Maximum zone-centre phonon frequency without LO shift, lattice parameter a, elastic constant C11 and elastic constant C44 for crystals of the Cu3Au type

For 11 crystals of the Cu3Au type, the maximum zone-centre phonon frequency without LO shift, lattice parameter a, elastic constant C11 and elastic constant C44 were calculated with PET-OMAD-S in UPET. The values are given below.

| crystal | max. phonon at Γ, no LO shift (cm⁻¹) | a (Å) | C11 (GPa) | C44 (GPa) |
|---|---|---|---|---|
| TiIr3 | 208.0 | 3.831 | 467.82 | 229.8 |
| HfIr3 | 176.6 | 3.922 | 412.72 | 193.9 |
| ZrIr3 | 208.6 | 3.932 | 404.11 | 189.4 |
| LiPd3 | 365.8 | 3.814 | 180.87 | 84.6 |
| MgPd3 | 261.4 | 3.906 | 170.53 | 79.5 |
| CuAg3 | 192.4 | 3.946 | 154.17 | 57.2 |
| Zr3Hf | 144.7 | 4.449 | 89.12 | 38.5 |
| NaZn3 | 234.8 | 4.062 | 51.92 | 31.6 |
| SrBi3 | 117.0 | 4.982 | 63.77 | 23.9 |
| NaGe3 | 234.6 | 4.217 | 76.07 | 21.3 |
| LuTl3 | 98.2 | 4.660 | 49.46 | 18.3 |

Crystals with a larger lattice parameter a mostly have a lower maximum zone-centre phonon frequency without LO shift. Against the tendency, the maximum zone-centre phonon frequency without LO shift of NaGe3 is higher than that of HfIr3 (234.6 cm⁻¹ against 176.6 cm⁻¹), although NaGe3 has the larger lattice parameter a (4.217 Å against 3.922 Å).

In the series TiIr3 208.0 cm⁻¹, ZrIr3 208.6 cm⁻¹, HfIr3 176.6 cm⁻¹, one element is replaced by the next one down its group, but the maximum zone-centre phonon frequency without LO shift does not change in one direction throughout. The lattice parameter a of TiIr3 (3.831 Å) is close to that of LiPd3 (3.814 Å). Their maximum zone-centre phonon frequencies without LO shift, 208.0 cm⁻¹ and 365.8 cm⁻¹, differ clearly. Maximum zone-centre phonon frequency without LO shift: maximum for LiPd3 (365.8 cm⁻¹), minimum for LuTl3 (98.2 cm⁻¹).